The following table gathers calculated volume per atom, density, formation energy and maximum atomic spin moment for 7 crystals that contain ruthenium. The calculations were performed in Quantum ESPRESSO at the PBE level.

```
crystal     structure  volume per atom (Å³)  density (g/cm³)  formation energy (eV/atom)  max. spin moment of an atom (μB)
K4IrRuO6           C2                 14.39             5.25                     −1.0952                              0.74
CaTiRuPbO6        I-4                 12.08             6.77                     −2.0343                              1.06
CoIr2Ru          C2/m                 13.50            16.74                      0.0318                              1.27
CoRu4            R-3m                 13.36            11.52                      0.1553                              1.47
CoNiRu           P3m1                 12.07            10.03                      0.1625                              1.69
Co2NiRu          Pmm2                 11.71             9.84                      0.1125                              1.83
ZrCrRu2        P4/mmm                 15.56             9.22                     −0.1478                              2.31
```

- The formation energy is highest for CoNiRu, with 0.1625 eV/atom, and lowest for CaTiRuPbO6, with −2.0343 eV/atom.
- On the whole, crystals with a higher density also have a higher formation energy, though the tendency is not without exceptions.
- Compare CoIr2Ru with CoNiRu: the density is higher for CoIr2Ru (16.74 g/cm³, against 10.03 g/cm³), whereas the formation energy is lower (0.0318 eV/atom, against 0.1625 eV/atom).
- A mean formation energy of 0.1155 eV/atom is found for the 4 crystals that contain cobalt, and one of −1.0924 eV/atom for the remaining crystals.

PBE usually gives volumes slightly larger than measured, and hence densities slightly too low.